For 10 point defects in crystals that contain germanium we calculated the maximum atomic spin moment and maximum gap near the Fermi level with PBEsol, using Quantum ESPRESSO 7.5. The results are collected in the table below.

| crystal | crystal structure | defect | max. spin moment of an atom (μB) | max. gap near the Fermi level (eV) |
|---|---|---|---|---|
| Zn2GeSnO6 | R3 | Ge vacancy, cell of 39 atoms | 0.3 | 1.5 |
| TiGeO4 | Cmmm | Ge vacancy, cell of 23 atoms | 0.8 | 1.5 |
| GeO2 | P4_12_12 | N-doped, cell of 24 atoms | 0.6 | 1.8 |
| HfGeO4 | I4_1/a | Sb-doped, cell of 24 atoms | 0.1 | 2.2 |
| LiTaGeO5 | C2/c | Bi-doped, cell of 32 atoms | 0.2 | 2.4 |
| MgGeO3 | C2/m | 25% In | 0.3 | 2.4 |
| Si3GeO8 | P-4 | Sb-doped, cell of 24 atoms | 0.1 | 2.6 |
| Si2GeO6 | C2 | Si vacancy, cell of 35 atoms | 0.8 | 2.8 |
| SiGeN2O | Cc | 16.7% Ga | 0.1 | 3.5 |
| Si5GeN8 | Pm | Si vacancy (site 5 of 5), cell of 27 atoms | 0.6 | 3.6 |

Group the rows into the 4 crystals that contain silicon and the rest. The first group has a mean maximum gap near the Fermi level of 3.1 eV, the second a mean of 2.0 eV. There is no clear connection here between maximum gap near the Fermi level and maximum atomic spin moment.